The following table summarises the maximum shift of a host atom and defect formation energy of 14 point defects in crystals that contain selenium, each calculated with r2SCAN as implemented in VASP.

| crystal | crystal structure | defect | max. shift of a host atom (Å) | defect formation energy (eV) |
|---|---|---|---|---|
| YSe | rock salt | Y vacancy, cell of 31 atoms | 0.03 | −3.584 |
| Mg3Zn2CdSe6 | P3m1 | Mg-on-Zn antisite (site 2 of 2), cell of 36 atoms | 0.09 | −1.349 |
| Mg2Cd2TeSe3 | Pmm2 | O interstitial, cell of 33 atoms | 0.85 | −1.197 |
| ZnCd3Te3Se | R3m | Cd-on-Zn antisite, cell of 32 atoms | 0.17 | −0.042 |
| InCuSe2 | P-4m2 | He interstitial, cell of 33 atoms | 0.08 | 0.637 |
| Zn4Te2SeS | P-42m | Te-on-S antisite, cell of 32 atoms | 0.24 | 0.639 |
| Cd5Te2SeS2 | R3m | S interstitial, cell of 31 atoms | 0.93 | 0.939 |
| CaSeO4 | I4_1/a | O vacancy, cell of 23 atoms | 0.21 | 1.287 |
| Zn3Te2Se | P3m1 | Se interstitial, cell of 25 atoms | 1.36 | 1.816 |
| Pt2SnSe3S3 | – | S vacancy (site 3 of 3), sheet, cell of 26 atoms | 0.32 | 2.322 |
| KPt2Se3 | R-3m | Se vacancy, cell of 23 atoms | 0.46 | 2.876 |
| Cd6TeSe5 | Cm | Cd vacancy (site 6 of 6), cell of 23 atoms | 0.32 | 3.518 |
| Cd4SeS3 | P3m1 | Cd vacancy (site 2 of 4), cell of 31 atoms | 0.17 | 3.885 |
| Be4CdSe2S3 | R3m | Be vacancy (site 2 of 4), cell of 29 atoms | 0.08 | 4.122 |

- Among the crystals in the table, the Be vacancy in Be4CdSe2S3 has the highest defect formation energy (4.122 eV) and the Y vacancy in YSe has the lowest defect formation energy (−3.584 eV).
- We find no clear connection between the maximum shift of a host atom and the defect formation energy for these crystals.
- For the 5 crystals that contain sulfur, the mean defect formation energy comes to 2.381 eV. The other crystals give a mean of 0.440 eV.

All defects are treated as neutral. Their energies are given for atoms exchanged with the pure elements.